**Point defects in crystals that contain lead compared by density of states near the Fermi level and distance to the site's neighbours**

Calculations with r2SCAN in VASP 6.6.1 gave the density of states near the Fermi level and distance to the site's neighbours of the 12 point defects in crystals that contain lead in this table.

| crystal | crystal structure | defect | DOS within 0.4 eV of the Fermi level (states/eV per atom) | mean distance to neighbours (Å) |
|---|---|---|---|---|
| Si5Ge6Pb | P3m1 | 20% Bi | 0.17 | 2.726 |
| Ag5Pb2O6 | P-31m | 25% As | 0.06 | 1.868 |
| Mg4PbAs2P2 | P4/mmm | Si-doped, cell of 36 atoms | 0.43 | 3.146 |
| PdPb2 | I4/mcm | 25% Pt | 0.45 | 2.979 |
| NaPb3 | Cu3Au type | 16.7% In | 0.43 | 3.434 |
| ZnPd6Pb | P4/mmm | Cd-doped, cell of 32 atoms | 0.79 | 2.829 |
| TiNbPb2O6 | P4/mmm | 16.7% N | 0.00 | 2.174 |
| NbPbO3 | cubic perovskite | Al-doped, cell of 40 atoms | 0.36 | 2.906 |
| Ge8Pb3C | Pm | 12.5% P | 0.31 | 2.405 |
| YPb3 | Cu3Au type | 25% Ca | 0.51 | 3.468 |
| TaPbSe2 | P-6m2 | 25% W | 0.23 | 2.561 |
| Zr5Pb3 | P6_3/mcm | 10% Hf | 0.65 | 3.004 |

The largest distance to the site's neighbours belongs to YPb3 with 25% Ca, at 3.468 Å, and the smallest distance to the site's neighbours to Ag5Pb2O6 with 25% As, at 1.868 Å. Where the distance to the site's neighbours is larger, the density of states near the Fermi level tends to be higher as well.

NaPb3 with 16.7% In breaks this tendency: its distance to the site's neighbours is larger than that of Cd-doped ZnPd6Pb (3.434 Å against 2.829 Å), yet its density of states near the Fermi level is lower (0.43 states/eV per atom against 0.79 states/eV per atom). Split the table: 3 crystals contain oxygen, with a mean distance to the site's neighbours of 2.316 Å. The others average 2.950 Å.